**Point defects in crystals that contain platinum: calculated change in volume per atom, substitution energy and density of states near the Fermi level**

The following table contains calculated values of the change in volume per atom, substitution energy and density of states near the Fermi level for 14 point defects in crystals that contain platinum. The calculations were performed in the unnamed code with r2SCAN.

<table>
<tr><th>crystal</th><th>crystal structure</th><th>defect</th><th>change in volume (%)</th><th>substitution energy (eV)</th><th>DOS within 0.4 eV of the Fermi level (states/eV per atom)</th></tr>
<tr><td>YPt2Ge2</td><td>Cmme</td><td>Zn-doped, cell of 30 atoms</td><td>−0.2</td><td>−0.336</td><td>0.4</td></tr>
<tr><td>Pt5Rh</td><td>P4/mmm</td><td>Pd-doped, cell of 54 atoms</td><td>−0.1</td><td>0.052</td><td>1.5</td></tr>
<tr><td>AgPt3</td><td>Cu3Au type</td><td>Au-doped, cell of 32 atoms</td><td>0.5</td><td>0.186</td><td>0.8</td></tr>
<tr><td>CoPtSi4</td><td>R-3m</td><td>Ni-doped, cell of 24 atoms</td><td>0.5</td><td>0.263</td><td>0.2</td></tr>
<tr><td>HgPt2Se3</td><td>P-3m1</td><td>Li-doped, cell of 36 atoms</td><td>−0.2</td><td>0.265</td><td>0.2</td></tr>
<tr><td>Pt3Te4</td><td>R-3m</td><td>I-doped, cell of 28 atoms</td><td>1.0</td><td>0.552</td><td>0.3</td></tr>
<tr><td>NiPt5SiGe3</td><td>Amm2</td><td>Sb-doped, cell of 30 atoms</td><td>1.8</td><td>0.599</td><td>0.4</td></tr>
<tr><td>Al3NiCuPt</td><td>R3m</td><td>Zn-doped, cell of 24 atoms</td><td>−0.1</td><td>0.702</td><td>0.5</td></tr>
<tr><td>PtTe2</td><td>CdI2 type</td><td>Ga-doped, cell of 27 atoms</td><td>1.0</td><td>0.754</td><td>0.3</td></tr>
<tr><td>LaGa2PtIr</td><td>Cmme</td><td>Au-doped, cell of 30 atoms</td><td>0.6</td><td>0.930</td><td>0.5</td></tr>
<tr><td>Mg2Pt</td><td>I4/mcm</td><td>Tl-doped, cell of 24 atoms</td><td>0.8</td><td>0.949</td><td>0.3</td></tr>
<tr><td>AlPt2</td><td>Pnma</td><td>Zn-doped, cell of 24 atoms</td><td>0.0</td><td>1.331</td><td>0.4</td></tr>
<tr><td>V3Pt</td><td>Pm-3n</td><td>Cu-doped, cell of 32 atoms</td><td>−0.8</td><td>1.996</td><td>1.1</td></tr>
<tr><td>In2Pt</td><td>antifluorite</td><td>Mn-doped, cell of 24 atoms</td><td>0.7</td><td>2.199</td><td>0.4</td></tr>
</table>

The substitution energy ranges from −0.336 eV for Zn-doped YPt2Ge2 to 2.199 eV for Mn-doped In2Pt. Within this set of crystals, the change in volume per atom shows no evident dependence on the substitution energy. The defects are neutral, and their energies refer to atoms exchanged with the pure elements.